Calculations with PBEsol in VASP 6.6.1 give the elastic constant C44, elastic constant C13 and refractive index for the 11 crystals of space group R3m that contain nitrogen in the table below.

```
crystal	C44 (GPa)	C13 (GPa)	long-wavelength refractive index
Y2ScGaN4	85.0	97.88	3.266
Y2ScInN4	97.2	96.70	3.168
Sc2AlInN4	121.0	99.83	3.014
ZrSiGe4N8	98.7	127.46	2.749
YGaN2	3.7	87.16	2.745
ScInN2	35.1	90.25	2.668
Si3GeSn2N8	138.9	98.70	2.576
GaAlN2	95.1	84.62	2.278
CuSeCN	8.4	31.95	2.240
MgSiN2	55.8	62.06	2.197
LiCSN	3.4	11.00	1.609
```

There is a tendency for the elastic constant C13 and the refractive index to rise together: crystals with a higher elastic constant C13 usually have a higher refractive index. ZrSiGe4N8 and Y2ScGaN4 go against the tendency. Although the elastic constant C13 of ZrSiGe4N8 is higher (127.46 GPa versus 97.88 GPa), its refractive index is lower than that of Y2ScGaN4 (2.749 versus 3.266). The refractive index ranges from 1.609 for LiCSN up to 3.266 for Y2ScGaN4. Although Y2ScGaN4 and Si3GeSn2N8 are nearly equal in elastic constant C13, at 97.88 GPa and 98.70 GPa, they differ clearly in refractive index, at 3.266 and 2.576. If we take the 4 crystals that contain scandium, their refractive index averages 3.029. For the rest of the table the average is 2.342.